For 8 crystals of space group Cm that contain germanium, the density, bulk modulus, lattice parameter b and volume per atom given below were calculated with Tersoff, using LAMMPS 22 Jul 2025.

```
crystal  density (g/cm³)  bulk modulus (GPa)  b (Å)  volume per atom (Å³)
Si13Ge             2.570               96.09  3.853                  20.2
Si11Ge             2.610               95.80  3.855                  20.2
Si9Ge              2.665               95.40  3.858                  20.3
Si7Ge3             3.315               90.73  3.890                  20.8
Si9Ge5             3.494               89.44  3.898                  20.9
Si7Ge5             3.678               88.07  3.906                  21.1
Si5Ge7             4.178               84.43  3.937                  21.5
SiGe11             5.111               77.46  3.987                  22.4
```

The table shows a tendency for the volume per atom and the bulk modulus to vary in opposite directions.